Films that contain zinc and their calculated surface energy, minimum direct gap and ionisation energy

The entries in the table are the surface energy, minimum direct gap and ionisation energy of 15 films that contain zinc, computed with LDA in Quantum ESPRESSO 7.5.

```
crystal           crystal structure    film  surface energy (J/m²)  minimum direct gap (eV)  ionisation energy (eV)
LiZnSb(11-20)                P6_3mc   8.7 Å                    0.6                     0.87                    4.21
Zn3Hg2Te4Se(010)               Imm2   4.3 Å                    0.3                     1.09                    5.05
ZnHg4Te5(100)                  Imm2   6.7 Å                    0.3                     0.86                    5.06
ZnCd2Hg3Te6(010)                 Cm  13.5 Å                    0.3                     0.80                    5.18
ZnHgTeSe(11-20)                 R3m   6.4 Å                    0.3                     1.12                    5.42
Zn2AsBr(11-20)                  R3m   8.1 Å                    0.3                     1.14                    5.47
Mg3ZnO4(11-20)                 P3m1   4.8 Å                    1.5                     2.34                    5.63
Zn5TeSe4(11-20)                 R3m   4.0 Å                    0.4                     2.34                    5.83
ZnSiAsP(11-20)                  R3m   3.8 Å                    0.7                     1.37                    5.87
MgZnSe2(11-20)                  R3m   6.1 Å                    0.6                     2.21                    5.97
MgZn2S3(010)                     Cc  17.2 Å                    0.7                     2.54                    6.21
MgZn4S5(11-20)                  R3m   7.6 Å                    0.6                     2.53                    6.23
Mg2ZnO3(100)                 P2_1/m   5.1 Å                    2.6                     1.02                    6.73
ZnHgF4(100)                    Cmmm   7.0 Å                    0.4                     1.67                    8.58
MgZnF4(100)                    Cmmm   6.5 Å                    0.7                     4.77                    9.54
```

Of the crystals listed, MgZnF4(100) has the largest minimum direct gap, 4.77 eV, and ZnCd2Hg3Te6(010) the smallest, 0.80 eV. Crystals with a larger minimum direct gap tend to have a higher ionisation energy as well, although the trend is not without exceptions. The trend does not hold for Mg3ZnO4(11-20) and Mg2ZnO3(100). With 2.34 eV, Mg3ZnO4(11-20) has the larger minimum direct gap (against 1.02 eV for Mg2ZnO3(100)), but its ionisation energy is lower: 5.63 eV against 6.73 eV. One more exception involves MgZn2S3(010) and ZnHgF4(100). If we compare the two, the minimum direct gap of MgZn2S3(010) is larger, 2.54 eV against 1.67 eV. Its ionisation energy, however, is lower: 6.21 eV for MgZn2S3(010) and 8.58 eV for ZnHgF4(100). The 6 crystals that contain magnesium have a mean minimum direct gap of 2.57 eV, compared with 1.25 eV for the rest.